### Computed mean nearest-neighbour distance, minimum direct gap and density of crystals of space group Imm2

We calculated mean nearest-neighbour distance, minimum direct gap and density for 20 crystals of space group Imm2. The runs used LDA in CP2K 2026.2. Results are in the table. Mean atomic mass is included for reference. It is derived from the formula alone.

| crystal | mean nearest-neighbour distance (Å) | minimum direct gap (eV) | mean atomic mass (u) | density (g/cm³) |
|---|---|---|---|---|
| Al2GaIn2As5 | 2.4702 | 0.55 | 73 | 4.985 |
| ZnCd2S3 | 2.3717 | 1.10 | 64 | 4.789 |
| Si3Ge2Sn | 2.4060 | 0.32 | 58 | 4.325 |
| Mg4Cd3O7 | 2.0113 | 1.11 | 39 | 4.856 |
| ScAlInN3 | 2.1068 | 2.07 | 38 | 6.006 |
| ZnCd2Se3 | 2.4859 | 0.54 | 88 | 5.727 |
| SiGe2 | 2.3791 | 1.04 | 58 | 4.571 |
| Al3P2N | 2.0484 | 0.24 | 26 | 2.703 |
| Al2GaP3 | 2.3468 | 1.79 | 36 | 3.010 |
| AlIn2AsP2 | 2.4222 | 0.98 | 66 | 4.550 |
| AlGa2N3 | 1.8943 | 2.61 | 35 | 5.311 |
| Al2GaSb2As | 2.5099 | 0.63 | 74 | 4.680 |
| AlB3P4 | 1.8991 | 0.84 | 23 | 2.252 |
| Sc2AlIn2N5 | 2.1668 | 1.44 | 42 | 6.282 |
| ScPb2SbO6 | 2.0601 | 2.81 | 68 | 8.485 |
| Al5Sb3As2 | 2.5073 | 1.00 | 65 | 4.182 |
| ZnCdHgTe3 | 2.7100 | 0.32 | 127 | 6.687 |
| ZnCd2Te3 | 2.6713 | 0.83 | 112 | 5.944 |
| AlIn4AsP4 | 2.4909 | 0.67 | 69 | 4.676 |
| MgHg2S3 | 2.4708 | 0.41 | 87 | 6.031 |

ZnCdHgTe3 has the largest mean nearest-neighbour distance in the table, at 2.7100 Å. AlGa2N3 has the smallest, at 1.8943 Å. The trend is positive. Crystals whose mean atomic mass is higher usually show a larger mean nearest-neighbour distance. ScPb2SbO6 and Si3Ge2Sn go against this. ScPb2SbO6 has the higher mean atomic mass (68 u against 58 u), yet its mean nearest-neighbour distance is smaller: 2.0601 Å against 2.4060 Å. Compare also Al2GaIn2As5 with Al5Sb3As2. The mean atomic mass is higher for Al2GaIn2As5 (73 u) than for Al5Sb3As2 (65 u). The mean nearest-neighbour distance does not follow. It is smaller for Al2GaIn2As5 (2.4702 Å) than for Al5Sb3As2 (2.5073 Å).